## Table: minimum direct gaps of crystals of space group P3m1

This entry records the minimum direct gaps of 8 crystals of space group P3m1. The values came from HSE12 calculations run in VASP. The crystal structures had been relaxed with r2SCAN before these calculations. Mean atomic masses were taken from the formulas, not from the calculations.

| crystal | mean atomic mass (u) | minimum direct gap (eV) |
|---|---|---|
| Si4GeC5 | 24.50 | 4.321 |
| ZrSi4C5 | 26.36 | 1.935 |
| B3AsP2 | 28.22 | 3.805 |
| Si4SnC5 | 29.11 | 3.549 |
| SrGaSiH | 46.61 | 1.940 |
| B3Sb2As | 58.48 | 2.026 |
| Al2Ga4Sb3As3 | 76.91 | 0.774 |
| Ga4In2Sb3As3 | 91.55 | 0.384 |

The largest minimum direct gap in the table was found for Si4GeC5, at 4.321 eV. The smallest minimum direct gap was that of Ga4In2Sb3As3, at 0.384 eV. In most cases, a crystal with a higher mean atomic mass showed a smaller minimum direct gap. One case ran the other way: Si4SnC5, with the higher mean atomic mass (29.11 u against 26.36 u for ZrSi4C5), had a minimum direct gap of 3.549 eV, larger than the 1.935 eV of ZrSi4C5. For the 3 crystals that contain gallium, the mean minimum direct gap came to 1.033 eV. For the remaining crystals it came to 3.127 eV.